We consider here 8 crystals that contain strontium, whose band gaps were computed with r2SCAN in VASP 6.6.1 and are listed in the table that follows. All structures had been relaxed beforehand at the PBE level. The mean atomic mass requires no calculation, being determined by the composition.

| crystal | structure | mean atomic mass (u) | band gap (eV) |
|---|---|---|---|
| Sr2NdIn | Heusler | 108.58 | 0.000 |
| Sr2AlIn2Pb | P3m1 | 106.51 | 0.000 |
| BaSrTi2Se6 | P4/mmm | 79.45 | 0.000 |
| Sr2ZrHfO6 | P4/mbm | 54.09 | 4.328 |
| Sr2ZrHfO6 | C2/m | 54.09 | 4.267 |
| SrCaHfTiO6 | F-43m | 45.00 | 2.926 |
| Sr3Ti2O7 | I4/mmm | 39.22 | 2.259 |
| SrCaLi8B4O12 | P2/m | 16.09 | 5.152 |

A mean band gap of 3.786 eV is found for the 5 crystals that contain oxygen, and one of 0.000 eV for the remaining crystals. On the whole, crystals with a larger band gap have a lower mean atomic mass, though the tendency is not without exceptions. Compare Sr2ZrHfO6 (P4/mbm) with Sr3Ti2O7: the band gap is larger for Sr2ZrHfO6 (P4/mbm) (4.328 eV, against 2.259 eV), whereas the mean atomic mass is higher (54.09 u, against 39.22 u).